In the table below, 11 crystals that contain chlorine are listed together with their band gaps, which were calculated with PBEsol+D3 using PySCF. Prior to these calculations, all structures were relaxed with PBEsol. The mean atomic mass is included for reference. It is obtained from the formula, not from the calculations.

| crystal | structure | band gap (eV) | mean atomic mass (u) |
|---|---|---|---|
| CuCl | rock salt | 0.00 | 49.50 |
| CuCl | zinc blende | 0.24 | 49.50 |
| CuCl | wurtzite | 0.28 | 49.50 |
| K3Br2Cl | P3m1 | 4.32 | 52.09 |
| K3Br2Cl | P-6m2 | 4.38 | 52.09 |
| CsRb3Cl4 | Pm-3m | 4.60 | 66.39 |
| CsRbCl2 | P4/mmm | 4.63 | 72.32 |
| Cs3RbCl4 | Pm-3m | 4.72 | 78.25 |
| RbCl | rock salt | 4.84 | 60.46 |
| CsCl | rock salt | 4.85 | 84.18 |
| BaCl2 | fluorite | 5.40 | 69.41 |

In this set, the band gap is largest for BaCl2 and smallest for CuCl (rock salt), with values of 5.40 eV and 0.00 eV. A higher mean atomic mass tends to go with a larger band gap in this table. An exception is found in CsRbCl2 and RbCl: CsRbCl2 has the higher mean atomic mass of the two (72.32 u against 60.46 u), yet its band gap is smaller than that of RbCl (4.63 eV against 4.84 eV). With PBEsol+D3, calculated band gaps usually fall below the measured values.